### Table of mean nearest-neighbour distance and density for crystals of two elements

The table below lists the mean nearest-neighbour distance and density of 17 crystals of two elements, all calculated with rev-vdW-DF2 in VASP 6.6.1.

\begin{tabular}{lrr}
\hline
crystal & mean nearest-neighbour distance (Å) & density (g/cm³) \\
\hline
PdTe2 (CdI2 type) & 2.73 & 8.10 \\
SnSe2 (Fd-3m) & 2.74 & 5.68 \\
In2Se3 (R-3m) & 2.74 & 6.08 \\
AlCo (Cm) & 2.43 & 6.00 \\
Re3Ge (Pm-3n) & 2.53 & 17.60 \\
Ge6O (P-31m) & 2.33 & 6.03 \\
TlF (P4/nmm) & 2.47 & 8.62 \\
BiF5 (P6\_3/mmc) & 2.00 & 4.73 \\
NbC (R3m) & 2.08 & 6.74 \\
SiGe7 (Amm2) & 2.46 & 4.75 \\
FeSe (Pnma) & 2.33 & 8.02 \\
ReO3 (ReO3 type) & 1.89 & 7.17 \\
GeSe (wurtzite) & 2.61 & 4.41 \\
Al4P3 (R-3m) & 2.49 & 2.80 \\
SiTe2 (CdI2 type) & 2.74 & 5.67 \\
HgS (rock salt) & 2.77 & 9.12 \\
WS2 (P6\_3mc) & 2.43 & 7.76 \\
\hline
\end{tabular}

The density does not follow the mean nearest-neighbour distance in any evident way here. The mean nearest-neighbour distance ranges from 1.89 Å for ReO3 to 2.77 Å for HgS.